Computed change in volume per atom, maximum gap near the Fermi level and distance to the site's neighbours of point defects in crystals that contain molybdenum

The values in the table were obtained from PBE+D3(BJ) calculations in GPAW 26.7.0 and cover the change in volume per atom, maximum gap near the Fermi level and distance to the site's neighbours of 12 point defects in crystals that contain molybdenum.

| crystal | crystal structure | defect | change in volume (%) | max. gap near the Fermi level (eV) | mean distance to neighbours (Å) |
|---|---|---|---|---|---|
| WMoSe2S2 | P3m1 | P-doped, cell of 36 atoms | -0.48 | 0.4 | 2.4041 |
| W3MoSe4S4 | P-6m2 | 8.33% P | -0.73 | 0.2 | 2.4114 |
| MoS2 | P6_3/mmc | P-doped, +1% biaxial strain in the (0001) plane, cell of 24 atoms | -1.82 | 0.4 | 2.4146 |
| WMoTeSe3 | P3m1 | P-doped, cell of 36 atoms | -1.18 | 0.3 | 2.4155 |
| Mo3SeS5 | Cm | 6.67% Cl | -0.06 | 0.7 | 2.4905 |
| Mo2Se3S | P3m1 | Re-doped, cell of 24 atoms | -1.36 | 0.5 | 2.5148 |
| Mo2TeS3 | Cm | Se-doped, cell of 24 atoms | -1.36 | 0.6 | 2.5320 |
| WMoTe2S2 | P3m1 | Se-doped, cell of 24 atoms | 1.07 | 0.4 | 2.5425 |
| WMoSe4 | P-3m1 | 16.7% Nb | 0.25 | 0.4 | 2.5645 |
| Mo2SeS3 | Pmm2 | Te-doped, cell of 24 atoms | 1.70 | 0.7 | 2.6825 |
| W3MoSe8 | P-6m2 | I-doped, cell of 36 atoms | 1.11 | 0.3 | 2.7743 |
| WMoSeS3 | P3m1 | Bi-doped, cell of 36 atoms | 1.15 | 0.4 | 2.8930 |

The largest change in volume per atom in the table was found for Te-doped Mo2SeS3 (1.70 %), the smallest change in volume per atom for P-doped MoS2 (-1.82 %). Crystals with a larger distance to the site's neighbours mostly had a larger change in volume per atom as well. Against this tendency, Re-doped Mo2Se3S had a larger distance to the site's neighbours than P-doped WMoSe2S2 (2.5148 Å against 2.4041 Å) but a change in volume per atom that was smaller (-1.36 % against -0.48 %).